## Calculated band gaps for crystals that contain scandium

The following band gaps of 14 crystals that contain scandium were calculated with SIESTA 5.4.2 at the PW91 level. Before these calculations, all structures had been relaxed with PBEsol. The mean atomic mass is not a calculated result but follows from the formula.

<table>
<tr><th>crystal</th><th>band gap (eV)</th><th>mean atomic mass (u)</th></tr>
<tr><td>CuScO2 (P-6m2)</td><td>0.000</td><td>35</td></tr>
<tr><td>YScAlN3 (C2/c)</td><td>0.526</td><td>34</td></tr>
<tr><td>Sc3CoC4 (Immm)</td><td>0.000</td><td>30</td></tr>
<tr><td>YSc2In3N6 (C2/m)</td><td>1.885</td><td>51</td></tr>
<tr><td>NaScAl4 (Pm)</td><td>0.000</td><td>29</td></tr>
<tr><td>YScAlN3 (Imm2)</td><td>0.523</td><td>34</td></tr>
<tr><td>Sc3Ga2N5 (C2/m)</td><td>0.809</td><td>34</td></tr>
<tr><td>Sc2O3 (R3m)</td><td>2.978</td><td>28</td></tr>
<tr><td>Sc2AlN3 (Immm)</td><td>0.467</td><td>26</td></tr>
<tr><td>ScCoBC (P4mm)</td><td>0.000</td><td>32</td></tr>
<tr><td>YScFe4 (F-43m)</td><td>0.000</td><td>60</td></tr>
<tr><td>Sc2InN3 (Immm)</td><td>1.127</td><td>41</td></tr>
<tr><td>Y2Sc3Al2N7 (R3m)</td><td>0.000</td><td>33</td></tr>
<tr><td>Sc4AlBN6 (P3m1)</td><td>1.569</td><td>25</td></tr>
</table>

The table gives no sign of a systematic relation between band gap and mean atomic mass.